All entries in the table below, the maximum gap near the Fermi level and maximum atomic spin moment of 8 point defects in crystals that contain gallium, are results of calculations with r2SCAN+D3(BJ) performed in GPAW. These calculations start from structures previously relaxed with PBE.

```
crystal      crystal structure                                                                  defect  max. gap near the Fermi level (eV)  max. spin moment of an atom (μB)
Al4GaP5                    R3m                               P vacancy (site 2 of 5), cell of 29 atoms                                0.96                              0.10
GaAlN2                     R3m                                              Pb-doped, cell of 28 atoms                                1.53                              0.11
GaP                   wurtzite  Ga vacancy, −1.5% biaxial strain in the (0001) plane, cell of 35 atoms                                1.53                              0.12
Al3GaAs2P2                Pmm2                              Al vacancy (site 2 of 3), cell of 31 atoms                                1.27                              0.14
Ga3AlAs4                    Cm                              Ga vacancy (site 1 of 3), cell of 31 atoms                                0.64                              0.18
Al4Ga4As3P5                 Cm                              Ga vacancy (site 1 of 4), cell of 31 atoms                                1.24                              0.20
Al2GaIn3N6                P3m1                                              Si-doped, cell of 36 atoms                                0.33                              0.20
AlGaO3                     R3c                                            Al vacancy, cell of 39 atoms                                3.69                              0.33
```

No clear connection between the maximum gap near the Fermi level and the maximum atomic spin moment emerges from these data. For the 4 crystals that contain phosphorus, the maximum atomic spin moment averages 0.14 μB. The other crystals in the table average 0.21 μB.